For 11 crystals of space group P-3m1 that contain nitrogen, the table gives the density and lattice parameter a. These are calculated values, obtained with CHGNet 0.3.0 in the chgnet package.

```
crystal    density (g/cm³)  a (Å)
MgBe2N2              3.020   2.95
Ti8Al4CN3            4.203   3.02
YSc2N3               4.828   3.30
Ti3CN2               5.189   3.02
Zr2SN2               5.346   3.63
Sc2InN3              5.689   3.24
Al2InN3              5.797   3.02
HfTi3AlN3            6.726   3.07
VMoN2                7.729   2.82
W3Mo5N8             11.509   2.87
HfTiTaN3            11.623   3.12
```

Of all the crystals in the table, Zr2SN2 has the largest lattice parameter a, 3.63 Å, and VMoN2 the smallest, 2.82 Å. We find no clear connection between the density and the lattice parameter a of these crystals.